### Effective electron mass, elastic constant C44 and elastic constant C33 across a set of crystals of three elements

For 13 crystals of three elements, the effective electron mass, elastic constant C44 and elastic constant C33 were calculated with LDA using GPAW 26.7.0, and the results are collected in the following table.

| crystal | structure | electron mass (mₑ) | C44 (GPa) | C33 (GPa) |
|---|---|---|---|---|
| InAsO4 | I4_1/a | 0.21 | 41.38 | 196.2 |
| BeHgS2 | P-4m2 | 0.16 | 42.06 | 127.1 |
| GaInS3 | R3c | 0.07 | 20.27 | 135.2 |
| WMoTe4 | P-6m2 | 0.41 | 27.52 | 53.9 |
| AlInO3 | R32 | 0.28 | 89.04 | 312.3 |
| Al3InSb4 | P-4m2 | 0.15 | 36.35 | 79.4 |
| InB3P4 | I-42m | 0.29 | 115.92 | 238.7 |
| HfGeO4 | I-4m2 | 0.52 | 44.42 | 283.7 |
| KSnP | P6_3mc | 0.31 | 20.13 | 51.3 |
| GaAlP2 | P3m1 | 0.27 | 39.00 | 187.7 |
| CsBiS2 | R-3m | 0.22 | 30.13 | 83.0 |
| CdZnS2 | P-4m2 | 0.14 | 36.92 | 101.9 |
| CaMoS4 | I4_1/a | 0.84 | 13.16 | 61.5 |

Among all entries, the highest elastic constant C33 is found for AlInO3 and the lowest elastic constant C33 for KSnP, with values of 312.3 GPa and 51.3 GPa respectively. The elastic constant C33 and the elastic constant C44 broadly rise together. Where the elastic constant C33 is higher, the elastic constant C44 is usually higher too. The trend does not hold for every pair. For GaInS3 the elastic constant C33 is 135.2 GPa, higher than the 79.4 GPa of Al3InSb4, but the elastic constant C44 of GaInS3 is 20.27 GPa, which is lower than the 36.35 GPa found for Al3InSb4.